The entries in the table are the longitudinal speed of sound and bulk modulus of 10 crystals of the Cu3Au type, computed with LDA in CP2K. Unlike the other columns, the mean atomic mass needs no calculation. It is fixed by the formula alone.

| crystal | longitudinal speed of sound (km/s) | bulk modulus (GPa) | mean atomic mass (u) |
|---|---|---|---|
| YPb3 | 2.70 | 62.1 | 177.63 |
| CaPb3 | 2.74 | 48.0 | 165.42 |
| YSn3 | 3.60 | 69.2 | 111.26 |
| CaSn3 | 3.60 | 52.8 | 99.05 |
| CaCd3 | 3.42 | 52.6 | 94.33 |
| Ti3Hg | 4.94 | 139.9 | 86.05 |
| ZrNi3 | 5.92 | 215.3 | 66.83 |
| ZnNi3 | 5.87 | 224.1 | 60.36 |
| Mn3Fe | 7.89 | 349.2 | 55.16 |
| Ni3Si | 7.16 | 265.0 | 51.04 |

Of the crystals listed, Mn3Fe has the highest bulk modulus, 349.2 GPa, and CaPb3 the lowest, 48.0 GPa. If the crystals are compared in pairs, the one with the higher bulk modulus mostly has the higher longitudinal speed of sound too. YPb3 and CaCd3 show that the rule can fail. The bulk modulus is higher for YPb3 (62.1 GPa) than for CaCd3 (52.6 GPa), whereas the longitudinal speed of sound is lower for YPb3 (2.70 km/s) than for CaCd3 (3.42 km/s). If we separate the 3 crystals that contain calcium from the others, their mean bulk modulus is 51.1 GPa against 189.3 GPa.